Table of mean nearest-neighbour distance and density for crystals that contain bismuth

This table covers 18 crystals that contain bismuth. Listed are mean nearest-neighbour distance and density, calculated at the PBEsol+D3(BJ) level with SIESTA. The mean atomic mass needs no calculation. It is fixed by the formula.

<table>
<tr><th>crystal</th><th>mean nearest-neighbour distance (Å)</th><th>mean atomic mass (u)</th><th>density (g/cm³)</th></tr>
<tr><td>Bi3Sb (R3m)</td><td>3.0364</td><td>187</td><td>9.7</td></tr>
<tr><td>Bi3SbTe6 (Cm)</td><td>3.0565</td><td>151</td><td>7.9</td></tr>
<tr><td>Bi4AsTe3SeBr (Cm)</td><td>2.9846</td><td>145</td><td>8.0</td></tr>
<tr><td>BiSbTe3 (R3m)</td><td>3.0549</td><td>143</td><td>7.5</td></tr>
<tr><td>Bi4AsTe2Se2Br (Cm)</td><td>2.9308</td><td>140</td><td>7.9</td></tr>
<tr><td>Bi2Sb2Te5Se (P1)</td><td>2.9811</td><td>138</td><td>7.4</td></tr>
<tr><td>Bi2Sb2Te5S (P1)</td><td>2.9439</td><td>133</td><td>7.3</td></tr>
<tr><td>BiSbSe2 (P3m1)</td><td>2.8849</td><td>122</td><td>7.5</td></tr>
<tr><td>BiSbSe3 (R3m)</td><td>2.8668</td><td>114</td><td>7.1</td></tr>
<tr><td>SrMg2Bi2 (P-3m1)</td><td>2.9991</td><td>111</td><td>6.1</td></tr>
<tr><td>Bi4AsIO4 (C2/m)</td><td>2.4762</td><td>110</td><td>9.5</td></tr>
<tr><td>Bi2SeO2 (I4/mmm)</td><td>2.5049</td><td>106</td><td>9.7</td></tr>
<tr><td>Bi2S3 (R-3m)</td><td>2.7792</td><td>103</td><td>7.0</td></tr>
<tr><td>BaBiBrO2 (I4mm)</td><td>2.5463</td><td>92</td><td>7.2</td></tr>
<tr><td>KBiS2 (R-3m)</td><td>2.9014</td><td>78</td><td>5.0</td></tr>
<tr><td>Cs2AgBiF6 (Fm-3m)</td><td>2.4701</td><td>70</td><td>5.9</td></tr>
<tr><td>BiSbO4 (C2/c)</td><td>2.0361</td><td>66</td><td>8.5</td></tr>
<tr><td>SrBiSbO6 (P312)</td><td>2.1020</td><td>57</td><td>6.2</td></tr>
</table>

The largest mean nearest-neighbour distance in the table belongs to Bi3SbTe6 at 3.0565 Å, the smallest to BiSbO4 at 2.0361 Å. Mean atomic mass and mean nearest-neighbour distance tend to rise together: where mean atomic mass is higher, mean nearest-neighbour distance is usually larger. Compare Bi4AsTe2Se2Br and SrMg2Bi2: Bi4AsTe2Se2Br has the higher mean atomic mass (140 u, 111 u), yet its mean nearest-neighbour distance of 2.9308 Å is smaller than that of SrMg2Bi2, 2.9991 Å. These calculations do not show whether all of these crystals can be made. Some exist only on paper.